We begin with a table of 10 films that contain carbon. It shows the density of states near the Fermi level and work function of each crystal, calculated in GPAW 26.7.0 with PBEsol. All structures had been relaxed beforehand, using r2SCAN.

```
crystal         crystal structure    film  DOS within 0.2 eV of the Fermi level (states/eV per atom)  work function (eV)
TiTa2C3(001)                 Immm  18.7 Å                                                       0.33                4.12
TaC(110)                rock salt  11.0 Å                                                       0.37                4.16
V2AsC(11-20)             P6_3/mmc   7.7 Å                                                       0.88                4.57
Ta3NbC4(010)                 C2/m   4.7 Å                                                       0.59                4.32
WMoC(100)                  Pca2_1   9.0 Å                                                       0.60                4.37
TaNbC2(11-20)               P-6m2   7.4 Å                                                       0.54                4.21
Zr2TaC3(10-10)              P-3m1  11.2 Å                                                       0.40                3.63
VC(001)                 rock salt  16.5 Å                                                       0.57                4.35
HfTaNbC3(100)                Imm2   9.5 Å                                                       0.33                3.86
MoSiC2(11-20)                P3m1   4.6 Å                                                       0.49                4.69
```

There is a general tendency for the density of states near the Fermi level to be higher where the work function is larger. The trend does not hold for MoSiC2(11-20) and Ta3NbC4(010). Although the work function of MoSiC2(11-20) is larger (4.69 eV compared with 4.32 eV), its density of states near the Fermi level of 0.49 states/eV per atom is lower than the 0.59 states/eV per atom of Ta3NbC4(010). Averaged over the 6 crystals that contain tantalum, the density of states near the Fermi level comes to 0.43 states/eV per atom, compared with 0.64 states/eV per atom for the others.